The volume per atom and density in this table belong to 11 crystals that contain tin and result from calculations with PBE in VASP. You do not need a calculation for the mean atomic mass, since the formula already gives it.

```
crystal           structure  volume per atom (Å³)  mean atomic mass (u)  density (g/cm³)
RuSn                WC type                 17.94                   110             10.2
Nb2SnTe3               Cmmm                 25.73                   115              7.4
SrHfSn3    cubic perovskite                 34.12                   124              6.1
SnH                  P4/nmm                 16.44                    60              6.0
Sn3Cl              P6_3/mmc                 27.08                    98              6.0
Ge2Sn                 P-4m2                 24.40                    88              6.0
Cu4Sn                 Pm-3m                 22.22                    75              5.6
CuSnO                 P-6m2                 20.04                    66              5.5
SnF3                   P6mm                 15.16                    44              4.8
AgSn2SeI3               R3m                 53.69                   115              3.6
Ca2SnN               P4/mmm                 26.72                    53              3.3
```

AgSn2SeI3 has the largest volume per atom in the table, 53.69 Å³, and SnF3 has the smallest, 15.16 Å³. As the mean atomic mass rises, the volume per atom tends to rise too. RuSn and Ca2SnN go against the tendency. The mean atomic mass of RuSn is higher (110 u, compared with 53 u), and still its volume per atom is smaller: 17.94 Å³ compared with 26.72 Å³.